Data on crystals of three elements: mean nearest-neighbour distance and minimum optical phonon frequency

The table below lists the mean nearest-neighbour distance and minimum optical phonon frequency of 10 crystals of three elements, calculated with optB88-vdW in SIESTA.

```
crystal            mean nearest-neighbour distance (Å)  min. optical phonon at Γ (cm⁻¹)
Cd2AsBr (R3m)                                   2.6499                            27.81
ZrSnS4 (P2/m)                                   2.5977                            37.63
Ge3SnS4 (Pm)                                    2.5333                            32.65
MoSnS4 (P2/m)                                   2.4687                           −69.17
TiTaN2 (Imm2)                                   2.1949                           220.02
CaZnO2 (I4_1/amd)                               2.1158                          −142.13
ZnSnO2 (P4mm)                                   2.0931                           161.08
CuSnO2 (P4mm)                                   2.0616                           154.34
ZnCdO2 (P-4m2)                                  2.0604                           103.08
HfTiO4 (P-4m2)                                  1.9920                          −133.41
```

At 220.02 cm⁻¹, the minimum optical phonon frequency of TiTaN2 is the highest in the table, while CaZnO2 has the lowest, −142.13 cm⁻¹. The minimum optical phonon frequency and the mean nearest-neighbour distance show no clear relation in this table. Where a frequency below is negative, it denotes an imaginary mode, which indicates that the structure is unstable as given.